# Crystals of space group Fm-3m that contain gold: calculated density and mean nearest-neighbour distance

Listed below are 11 crystals of space group Fm-3m that contain gold together with their density and mean nearest-neighbour distance, as calculated with PBEsol using the unnamed plane-wave code.

| crystal | density (g/cm³) | mean nearest-neighbour distance (Å) |
|---|---|---|
| Au7Mo | 17.92 | 2.891 |
| Cu3Au | 12.48 | 2.558 |
| InAu3 | 16.27 | 2.860 |
| FeAu7 | 17.97 | 2.861 |
| Zn3Au | 11.12 | 2.671 |
| Au7Sn | 17.60 | 2.923 |
| In3Au | 9.83 | 3.097 |
| Au3Bi | 16.63 | 2.960 |
| CrAu7 | 17.70 | 2.874 |
| InAu6Sn | 16.14 | 2.952 |
| VAu7 | 17.66 | 2.875 |

With 17.97 g/cm³, the density of FeAu7 is the highest in the table. That of In3Au, 9.83 g/cm³, is the lowest. No clear trend connects the mean nearest-neighbour distance with the density among these crystals.